The table below gives the formation energy and volume per atom of 9 crystals of space group P6_3mc. All values come from SevenNet-0 calculations carried out in SevenNet.

```json
[
  {"crystal": "CaIn2BiP", "formation energy (eV/atom)": -0.39, "volume per atom (Å³)": 30.363},
  {"crystal": "Mg2SeS", "formation energy (eV/atom)": -1.32, "volume per atom (Å³)": 25.049},
  {"crystal": "ScAuGe", "formation energy (eV/atom)": -0.75, "volume per atom (Å³)": 19.125},
  {"crystal": "MgO", "formation energy (eV/atom)": -2.63, "volume per atom (Å³)": 12.304},
  {"crystal": "MgS", "formation energy (eV/atom)": -1.41, "volume per atom (Å³)": 23.110},
  {"crystal": "Ba3BPO7", "formation energy (eV/atom)": -2.87, "volume per atom (Å³)": 16.842},
  {"crystal": "LiRuN", "formation energy (eV/atom)": -0.13, "volume per atom (Å³)": 12.747},
  {"crystal": "MoN", "formation energy (eV/atom)": -0.48, "volume per atom (Å³)": 10.241},
  {"crystal": "MgSe", "formation energy (eV/atom)": -1.25, "volume per atom (Å³)": 26.992}
]
```

LiRuN shows the highest formation energy in the table (-0.13 eV/atom), while Ba3BPO7 shows the lowest (-2.87 eV/atom). Across the table, the volume per atom and the formation energy vary without a recognizable pattern. The series MgO -2.63 eV/atom, MgS -1.41 eV/atom, MgSe -1.25 eV/atom changes only one element, moving down its group, and the formation energy grows at each step.